**Table of computed transverse speed of sound and Drude plasma energy for crystals that contain indium**

This table gives calculated values of the transverse speed of sound and Drude plasma energy for 16 crystals that contain indium. The calculations used PBE and were carried out in VASP.

| crystal | transverse speed of sound (km/s) | Drude plasma energy (eV) |
|---|---|---|
| InAg3 (Cu3Au type) | 1.467 | 8.24 |
| LaIn3 (Cu3Au type) | 1.958 | 5.63 |
| InPd (CsCl type) | 1.657 | 7.52 |
| TaInO2 (P-6m2) | 2.389 | 4.51 |
| InPt3 (Cu3Au type) | 1.919 | 4.77 |
| ScInPd2 (Heusler) | 2.106 | 5.65 |
| ScInNi2 (Heusler) | 2.658 | 5.21 |
| LiIn2Rh (Heusler) | 2.142 | 6.82 |
| LuIn3 (Cu3Au type) | 1.623 | 6.49 |
| In3Au (P4/mmm) | 0.781 | 8.06 |
| Li2InPb (Heusler) | 1.482 | 7.87 |
| In2Cd (antifluorite) | 0.856 | 7.28 |
| InP (rock salt) | 2.491 | 6.40 |
| ScInCu2 (Heusler) | 2.499 | 4.83 |
| ScIn3 (Cu3Au type) | 1.762 | 6.08 |
| Sc3InN (Pm-3m) | 4.091 | 2.87 |

The highest Drude plasma energy in the table belongs to InAg3, with 8.24 eV. The lowest Drude plasma energy is that of Sc3InN, with 2.87 eV. The table shows a tendency for the Drude plasma energy to decrease as the transverse speed of sound increases, such that crystals with a higher transverse speed of sound mostly have a lower Drude plasma energy. InP and InPt3 do not follow the tendency. The transverse speed of sound is 2.491 km/s for InP and 1.919 km/s for InPt3, so higher for InP, while the Drude plasma energy of InP (6.40 eV) is higher than that of InPt3 (4.77 eV). Another exception concerns ScInNi2, whose transverse speed of sound of 2.658 km/s is higher than the 2.389 km/s of TaInO2, while its Drude plasma energy of 5.21 eV is nonetheless higher than the 4.51 eV of TaInO2. On average, the Drude plasma energy is 4.93 eV for the 5 crystals that contain scandium and 6.69 eV for the others.